**Crystals of four elements: shear modulus, longitudinal speed of sound and band gap**

This table gives 11 crystals of four elements with their shear modulus, longitudinal speed of sound and band gap, calculated in GPAW 26.7.0 with PBEsol.

```json
[
  {"crystal": "LiTiFePt (F-43m)", "shear modulus (GPa)": 54.1, "longitudinal speed of sound (km/s)": 4.697, "band gap (eV)": 0.00},
  {"crystal": "Y6GaInC2 (Fm-3m)", "shear modulus (GPa)": 67.8, "longitudinal speed of sound (km/s)": 5.657, "band gap (eV)": 0.00},
  {"crystal": "Ti2TaNbC4 (P4/mmm)", "shear modulus (GPa)": 222.6, "longitudinal speed of sound (km/s)": 8.524, "band gap (eV)": 0.00},
  {"crystal": "ZnSnAsP (I2_12_12_1)", "shear modulus (GPa)": 36.5, "longitudinal speed of sound (km/s)": 4.769, "band gap (eV)": 0.32},
  {"crystal": "CsNaGeH6 (F-43m)", "shear modulus (GPa)": 11.3, "longitudinal speed of sound (km/s)": 3.562, "band gap (eV)": 0.68},
  {"crystal": "Zr2CdHgS6 (R32)", "shear modulus (GPa)": 25.7, "longitudinal speed of sound (km/s)": 4.854, "band gap (eV)": 0.79},
  {"crystal": "AlIn2AsP2 (I-4m2)", "shear modulus (GPa)": 33.6, "longitudinal speed of sound (km/s)": 5.067, "band gap (eV)": 0.87},
  {"crystal": "HfTiSe2S2 (C2)", "shear modulus (GPa)": 7.7, "longitudinal speed of sound (km/s)": 2.278, "band gap (eV)": 1.28},
  {"crystal": "Mg2AlCuSe4 (I-42m)", "shear modulus (GPa)": 19.4, "longitudinal speed of sound (km/s)": 4.595, "band gap (eV)": 1.37},
  {"crystal": "Mg2ZnCdTe4 (P-4m2)", "shear modulus (GPa)": 14.3, "longitudinal speed of sound (km/s)": 3.545, "band gap (eV)": 1.47},
  {"crystal": "BaZr2SnO6 (Pmm2)", "shear modulus (GPa)": 64.3, "longitudinal speed of sound (km/s)": 5.986, "band gap (eV)": 2.73}
]
```

Shear modulus tends to be higher where longitudinal speed of sound is higher. One exception: the longitudinal speed of sound of Zr2CdHgS6 is higher than that of LiTiFePt, 4.854 km/s against 4.697 km/s, yet its shear modulus, 25.7 GPa, is lower than 54.1 GPa. The highest longitudinal speed of sound belongs to Ti2TaNbC4 (8.524 km/s), the lowest longitudinal speed of sound to HfTiSe2S2 (2.278 km/s).